Computed mean nearest-neighbour distance, minimum direct gap and minimum optical phonon frequency of crystals that contain zinc

The table holds calculated mean nearest-neighbour distance, minimum direct gap and minimum optical phonon frequency. It covers 11 crystals that contain zinc. The method is PBE, and the program is the unnamed code.

```
crystal        structure  mean nearest-neighbour distance (Å)  minimum direct gap (eV)  min. optical phonon at Γ (cm⁻¹)
ZnSn2Te2Se          P3m1                                 2.84                    0.730                             15.7
CaZnAsI              R3m                                 2.79                    1.082                             58.0
Zn3Cd3TeSe3S2       P31m                                 2.49                    0.853                             43.0
Zn3TeS2            I-4m2                                 2.43                    1.069                             60.2
Mg2Zn2SeS3          P3m1                                 2.42                    1.781                             45.4
ZnCdP4              F222                                 2.33                    1.590                             60.2
Mg3ZnO4             Cmmm                                 2.12                    3.211                            142.8
TiZnSeC              R3m                                 2.08                    0.976                             81.4
ZnF2            P4_2/mnm                                 2.07                    3.527                             71.4
ZnAlInO4             R3m                                 1.97                    1.769                             92.2
ZnSi2SnO7             C2                                 1.71                    3.091                             21.6
```

The mean nearest-neighbour distance ranges from 1.71 Å for ZnSi2SnO7 to 2.84 Å for ZnSn2Te2Se. Where the mean nearest-neighbour distance is larger, the minimum direct gap is usually smaller. Mg2Zn2SeS3 and TiZnSeC run against this tendency. The mean nearest-neighbour distance of Mg2Zn2SeS3 is larger, at 2.42 Å against 2.08 Å. Yet its minimum direct gap is larger, at 1.781 eV against 0.976 eV. The tendency also fails for Mg3ZnO4 and ZnAlInO4. Mg3ZnO4 has the larger mean nearest-neighbour distance of the two, with 2.12 Å compared to 1.97 Å. Its minimum direct gap of 3.211 eV is nevertheless larger than the 1.769 eV of ZnAlInO4. Mg3ZnO4 and TiZnSeC have nearly the same mean nearest-neighbour distance, 2.12 Å and 2.08 Å. Their minimum direct gaps differ clearly, at 3.211 eV and 0.976 eV.